Calculations with r2SCAN in VASP 6.6.1 gave the heat capacity at 300 K and elastic constant C12 of the 7 crystals of two elements listed here.

```
crystal            isobaric heat capacity at 300 K (J/(K·mol of atoms))  C12 (GPa)
VCr (CsCl type)                                                      23        164
FeSi (CsCl type)                                                     21        157
SiC (zinc blende)                                                    13        134
TaPt (P4/mmm)                                                        25        109
NiGe2 (fluorite)                                                     24        101
MgSe (R3m)                                                           23         41
SiS2 (I-42d)                                                         20         -2
```

The highest elastic constant C12 was calculated for VCr, at 164 GPa, and the lowest elastic constant C12 for SiS2, at -2 GPa. The elastic constant C12 and the heat capacity at 300 K showed no evident connection among these crystals.